### Calculated minimum direct gap and mean nearest-neighbour distance for crystals of space group Pa-3

Calculations with PBE in VASP 6.6.1 give the minimum direct gap and mean nearest-neighbour distance of 10 crystals of space group Pa-3. The table collects the results.

\begin{tabular}{lrr}
\hline
crystal & minimum direct gap (eV) & mean nearest-neighbour distance (Å) \\
\hline
HfS2O6 & 4.06 & 1.606 \\
ZrS2O6 & 3.47 & 1.608 \\
SnTe2O6 & 3.18 & 1.919 \\
SnSe2O6 & 2.60 & 1.775 \\
GaHO2 & 2.46 & 1.412 \\
SnS2O6 & 1.96 & 1.618 \\
CdS2 & 1.35 & 2.303 \\
RuS2 & 0.83 & 2.262 \\
SnO2 & 0.62 & 2.113 \\
RuSe2 & 0.61 & 2.495 \\
\hline
\end{tabular}

Among these crystals, the minimum direct gap of HfS2O6 is largest, namely 4.06 eV. That of RuSe2 is smallest, namely 0.61 eV. The minimum direct gap and the mean nearest-neighbour distance tend to move in opposite directions. Where the minimum direct gap is larger, the mean nearest-neighbour distance is mostly smaller. ZrS2O6 is an exception. Its minimum direct gap is larger than that of GaHO2 (3.47 eV against 2.46 eV). Yet its mean nearest-neighbour distance, 1.608 Å, is larger than that of GaHO2, 1.412 Å. SnTe2O6 is a further exception. Its minimum direct gap is larger than that of SnS2O6, 3.18 eV against 1.96 eV. Yet its mean nearest-neighbour distance is larger, 1.919 Å against 1.618 Å.